## Minimum direct gap and lattice parameter a of crystals of space group P3m1

Using GPAW 26.7.0 at the PBE+D3(BJ) level, we obtained the minimum direct gap and lattice parameter a of 12 crystals of space group P3m1, as listed below.

```
crystal      minimum direct gap (eV)  a (Å)
AlInSbP                        0.150   4.24
Cd2TeSe                        0.255   4.45
Hf3Se2S4                       1.316   3.64
ScGaS3                         1.267   3.70
GaInP2                         0.654   4.00
PtSn2Se2S4                     1.193   3.70
Na2CuBr2Cl                     1.582   3.97
ZnBeSe2                        2.280   3.79
Ga7InTe8                       0.358   4.11
Ga3AsP2                        1.120   3.93
ZrSn3Se4S4                     0.844   3.72
Ga4In4Se5S3                    0.610   3.83
```

With few exceptions, the minimum direct gap is smaller where the lattice parameter a is larger. Exceptions do occur. Na2CuBr2Cl has a larger lattice parameter a than ZrSn3Se4S4 (3.97 Å against 3.72 Å), yet its minimum direct gap is larger (1.582 eV against 0.844 eV). A further exception is ZnBeSe2 compared with ScGaS3: its lattice parameter a is larger (3.79 Å against 3.70 Å), yet its minimum direct gap is larger (2.280 eV against 1.267 eV). For the 5 entries that contain sulfur, the mean lattice parameter a is 3.72 Å, against 4.07 Å for the others.